### Young's modulus, minimum optical phonon frequency and elastic constant C33 of crystals that contain magnesium, as calculated

For 17 crystals that contain magnesium we calculated the Young's modulus, minimum optical phonon frequency and elastic constant C33 with PET-MAD-S 1.6 in UPET, and the table collects the results. Unlike the other columns, the mean atomic mass is fixed by the formula alone.

| crystal | Young's modulus (GPa) | min. optical phonon at Γ (cm⁻¹) | mean atomic mass (u) | C33 (GPa) |
|---|---|---|---|---|
| Li6Mg5Al (P3m1) | 36.69 | 77.89 | 15.8 | 66 |
| Mg3Te2Se (P3m1) | 39.13 | 36.14 | 67.8 | 68 |
| MgZnHgTe3 (P3m1) | 41.74 | 24.27 | 112.2 | 74 |
| MgZnTe2 (R3m) | 45.52 | 43.28 | 86.2 | 75 |
| MgZnCd4S6 (P3m1) | 48.75 | 26.89 | 61.0 | 102 |
| Mg6TeSeS4 (P3m1) | 50.90 | 32.86 | 40.1 | 89 |
| Mg2Zn2TeSe3 (P3m1) | 53.33 | 36.20 | 68.0 | 96 |
| Mg2PCl (P3m1) | 56.36 | 94.66 | 28.8 | 109 |
| MgZnSe2 (P3m1) | 56.98 | 56.40 | 61.9 | 97 |
| MgZnSe2 (R3m) | 59.09 | 56.17 | 61.9 | 98 |
| MgPbTeSe (R3m) | 61.27 | 57.52 | 109.5 | 73 |
| MgPb3Se4 (R-3m) | 62.88 | 36.01 | 120.2 | 81 |
| Mg4AlSb (R-3m) | 72.70 | 78.48 | 41.0 | 92 |
| Mg2Cu5 (I4/mmm) | 90.78 | 100.06 | 52.3 | 100 |
| Mg3ZnSe4 (R-3m) | 94.04 | 46.69 | 56.8 | 130 |
| MgZn4O5 (I-4m2) | 113.74 | 90.66 | 36.6 | 164 |
| MgCdSn2O6 (R3) | 174.29 | 121.28 | 47.0 | 197 |

If you scan the elastic constant C33 column, the top value belongs to MgCdSn2O6 with 197 GPa and the bottom value to Li6Mg5Al with 66 GPa. If you sort by Young's modulus, the elastic constant C33 tends to climb along with it. It is a tendency, not a strict rule. Not every pair fits. For MgPb3Se4 the Young's modulus is 62.88 GPa and for MgZnCd4S6 it is 48.75 GPa, so MgPb3Se4 is ahead there. Its elastic constant C33, however, is lower: 81 GPa for MgPb3Se4, 102 GPa for MgZnCd4S6. Comparing Mg4AlSb with Mg2PCl likewise goes against the trend. With 72.70 GPa, Mg4AlSb has a higher Young's modulus than Mg2PCl at 56.36 GPa, but Mg4AlSb ends up with an elastic constant C33 of 92 GPa, which is lower than the 109 GPa we get for Mg2PCl. A quick split helps here: the 6 crystals that contain tellurium come to 79 GPa in mean elastic constant C33, the others to 112 GPa.